### A table of density and volume per atom for crystals that contain hafnium

The table below collects the density and volume per atom for 7 crystals that contain hafnium, computed with r2SCAN+rVV10 in VASP. As for the mean atomic mass, that's read straight off the formula rather than computed.

```
crystal    structure  mean atomic mass (u)  density (g/cm³)  volume per atom (Å³)
Sr2HfTiO6     P4/mmm                    50              6.4                 12.83
HfSiC2         P-6m2                    58              7.4                 13.00
HfS2            Pa-3                    81              6.6                 20.33
Hf3N4          I-43d                    84              9.2                 15.17
Hf3SeS5         P3m1                    86              6.3                 22.73
HfTiSe4        P-3m1                    90              6.3                 23.71
HfTe2           Pa-3                   145              8.1                 29.46
```

- Broadly, crystals with a larger volume per atom also have a higher mean atomic mass, though not every pair follows this.
- Take HfS2 and Hf3N4, though. The volume per atom of HfS2 is larger, 20.33 Å³ to 15.17 Å³, but its mean atomic mass, at 81 u, is lower than the 84 u of Hf3N4.
- Nothing in the table has a volume per atom above that of HfTe2, 29.46 Å³, or below that of Sr2HfTiO6, 12.83 Å³.